Point defects in crystals that contain copper and their outward shift of the neighbours, density of states near the Fermi level and maximum shift of a host atom

Here we compare 15 point defects in crystals that contain copper. For each, the table gives the outward shift of the neighbours, density of states near the Fermi level and maximum shift of a host atom. These were calculated with PBEsol, using the unnamed code.

```
crystal,crystal structure,defect,mean outward shift of neighbours (Å),DOS within 0.4 eV of the Fermi level (states/eV per atom),max. shift of a host atom (Å)
LaInCu2,Heusler,"In-on-La antisite, cell of 32 atoms",-0.377,0.4,0.9
CuAuSb,Pmm2,"Au-on-Cu antisite (12-fold site), cell of 24 atoms",0.075,0.3,0.4
LaCuAuGe2,I-4m2,"Au-on-La antisite, cell of 25 atoms",0.000,0.3,0.4
Th2Cu,I4/mcm,"Cu-on-Th antisite, cell of 24 atoms",-0.060,1.2,0.2
SrCuO2,Cmcm,"O vacancy (6-fold site), cell of 31 atoms",-0.085,0.2,0.2
LaGa3Cu,I4mm,"Ga-on-Cu antisite, cell of 25 atoms",0.107,0.3,0.2
CaCuP,P6_3/mmc,"P vacancy, cell of 23 atoms",0.124,0.3,0.1
Al6CoNiCu2,P3m1,"Al vacancy (next to 6 Al, 3 Co and 3 Cu), cell of 29 atoms",-0.049,0.3,0.1
Al7Cu,P2/m,"Cu vacancy, cell of 31 atoms",0.011,0.4,0.1
CuSn,NiAs type,"Sn vacancy, cell of 31 atoms",0.042,0.3,0.1
CuAuSn2,P-6m2,"Au-on-Sn antisite (next to 3 Au and 3 Cu), cell of 32 atoms",-0.017,0.3,0.1
ThCu2Si2,I4/mmm,"Cu-on-Si antisite, cell of 25 atoms",0.026,0.3,0.1
ZnCuO2,P3m1,"Zn-on-Cu antisite (site 3 of 3), cell of 48 atoms",0.022,0.7,0.1
ZnCu7,P2/m,"Cu vacancy (site 3 of 5), cell of 31 atoms",-0.024,0.3,0.0
CoNiCu,P3m1,"Co-on-Ni antisite, cell of 27 atoms",-0.005,1.0,0.0
```

The outward shift of the neighbours is largest for the P vacancy in CaCuP (0.124 Å). It is smallest for the In-on-La antisite in LaInCu2 (−0.377 Å). There is no clear tendency linking the density of states near the Fermi level to the outward shift of the neighbours here.